Calculated with PET-OMat-S+D3(BJ) in UPET, the density and volume per atom of 15 crystals of three elements are collected in the table below. Mean atomic masses in the table follow from the formulas and are not results of the calculations.

| crystal | density (g/cm³) | volume per atom (Å³) | mean atomic mass (u) |
|---|---|---|---|
| Ag2HgI4 (I-4) | 6.1 | 36.04 | 132.0 |
| BiSeBr (Pnma) | 7.0 | 29.25 | 122.6 |
| NbSe2Br2 (P-1) | 5.4 | 25.29 | 82.1 |
| LiInCl4 (R-3m) | 3.3 | 22.43 | 43.9 |
| ZrHfS4 (P2/m) | 5.1 | 21.66 | 66.3 |
| Ga3AsP2 (P3m1) | 4.5 | 21.06 | 57.7 |
| Zn5Se2S3 (C2) | 4.7 | 20.68 | 58.1 |
| In8P3N5 (P3m1) | 5.9 | 19.03 | 67.6 |
| Mg3H4Se5 (P-3m1) | 3.6 | 17.94 | 39.3 |
| La2TiO5 (Pnma) | 5.5 | 15.37 | 50.7 |
| RbFeF3 (cubic perovskite) | 4.4 | 14.97 | 39.7 |
| KAlF4 (P4/mbm) | 2.9 | 13.37 | 23.7 |
| MgZn3O4 (Cc) | 4.9 | 12.07 | 35.6 |
| Ga7InN8 (P3m1) | 6.2 | 12.00 | 44.7 |
| ScAl3N4 (Amm2) | 3.2 | 11.78 | 22.7 |

Volume per atom ranges from 11.78 Å³ for ScAl3N4 to 36.04 Å³ for Ag2HgI4. The table shows a tendency for a larger volume per atom to go along with a higher mean atomic mass. Compared with In8P3N5, LiInCl4 has the larger volume per atom (22.43 Å³ against 19.03 Å³), yet its mean atomic mass, at 43.9 u against 67.6 u, is lower. Mg3H4Se5 and Ga7InN8 also run against the trend. With 17.94 Å³ against 12.00 Å³, Mg3H4Se5 has the larger volume per atom, but its mean atomic mass of 39.3 u is lower than the 44.7 u found for Ga7InN8. Averaged over the 3 crystals that contain nitrogen, the volume per atom is 14.27 Å³. For the rest it is 20.84 Å³.